Computed surface energy and density of states near the Fermi level across films with (010) faces

Here we look at 13 films with (010) faces. Their surface energy and density of states near the Fermi level were calculated in Quantum ESPRESSO 7.5 with PBE, and the table below shows the results.

| crystal | crystal structure | film | surface energy (J/m²) | DOS within 0.2 eV of the Fermi level (states/eV per atom) |
|---|---|---|---|---|
| V2C(010) | Pbcn | 5.7 Å | 3.35 | 1.06 |
| Hf4CN3(010) | C2/m | 4.8 Å | 3.07 | 0.54 |
| Ta2Nb3N5(010) | Amm2 | 7.4 Å | 3.06 | 0.56 |
| NbWMo(010) | Fmm2 | 9.1 Å | 2.77 | 0.86 |
| TiMo(010) | Cmmm | 7.0 Å | 2.19 | 1.29 |
| MnIrSi(010) | Pnma | 7.7 Å | 2.15 | 0.59 |
| TaVH(010) | Fdd2 | 6.8 Å | 1.94 | 0.78 |
| ZrTa2C3(010) | Immm | 6.8 Å | 1.49 | 0.22 |
| ZrTa4C5(010) | Immm | 9.0 Å | 1.48 | 0.28 |
| Ti5CN4(010) | Immm | 4.3 Å | 1.41 | 0.47 |
| TaNbVC3(010) | Imm2 | 6.6 Å | 1.39 | 0.50 |
| Ti2CrN3(010) | Immm | 8.4 Å | 1.06 | 0.36 |
| In2Au3Bi(010) | C2/m | 10.8 Å | 0.22 | 0.37 |

The surface energy is highest for V2C(010), at 3.35 J/m², and lowest for In2Au3Bi(010), at 0.22 J/m². Crystals with a higher density of states near the Fermi level tend to have a higher surface energy as well. Contrary to this tendency, TiMo(010) has a higher density of states near the Fermi level than Hf4CN3(010) (1.29 states/eV per atom against 0.54 states/eV per atom), while its surface energy is lower (2.19 J/m² against 3.07 J/m²).